Calculations with SevenNet-l3i5 in SevenNet 0.13.0 have now been completed for 6 crystals of space group P-3m1 that contain ruthenium, and the table presents the resulting Debye temperature, elastic constant C44, elastic constant C13 and Poisson's ratio.

```
crystal   elastic Debye temperature (K)  C44 (GPa)  C13 (GPa)  Poisson's ratio
IrRu                             332.19         93        266           0.3670
NiRu5                            368.29         66        186           0.3646
Co3Ni2Ru                         423.25         64        148           0.3524
Co2RuSi6                         293.58         51        152           0.4348
PdRu                             309.04         47        163           0.3755
Al3Ni2Ru                         393.27         42        136           0.3753
```

The elastic constant C44 ranges from 42 GPa for Al3Ni2Ru to 93 GPa for IrRu. A higher elastic constant C13 is, for the most part, accompanied by a higher elastic constant C44. This does not hold for PdRu and Co3Ni2Ru. The elastic constant C13 is 163 GPa for PdRu and 148 GPa for Co3Ni2Ru, while the elastic constant C44 is 47 GPa and 64 GPa, so the elastic constant C44 of PdRu is lower.